Linear thermal expansion coefficient at 300 K, Grüneisen parameter and bulk modulus of crystals of space group I4/mmm

Each of the 8 crystals of space group I4/mmm in the table has its linear thermal expansion coefficient at 300 K, Grüneisen parameter and bulk modulus listed, as calculated with PBEsol in VASP.

```
crystal   linear thermal expansion at 300 K (×10⁻⁶/K)  Grüneisen parameter at 300 K  bulk modulus (GPa)
NbW2                                             4.69                           1.6              275.00
TaMo2                                            4.84                           1.5              260.08
HfTi3H8                                          5.61                           1.2              150.23
Hf2TiN3                                          5.96                           1.7              285.18
NbNi3                                            8.93                           1.9              233.49
CaPd2Si2                                        12.07                           1.9              115.50
TiAl4                                           14.37                           1.7               95.73
In                                              30.26                           2.5               44.52
```

For the bulk modulus, the two ends of the table are In at 44.52 GPa and Hf2TiN3 at 285.18 GPa. The bulk modulus and the linear thermal expansion coefficient at 300 K tend to move in opposite directions: a higher bulk modulus usually comes with a smaller linear thermal expansion coefficient at 300 K. Hf2TiN3 and TaMo2 go against this. The bulk modulus is 285.18 GPa for Hf2TiN3 and 260.08 GPa for TaMo2, while the linear thermal expansion coefficient at 300 K is 5.96 ×10⁻⁶/K for Hf2TiN3 and 4.84 ×10⁻⁶/K for TaMo2, so Hf2TiN3 has the larger linear thermal expansion coefficient at 300 K despite its higher bulk modulus.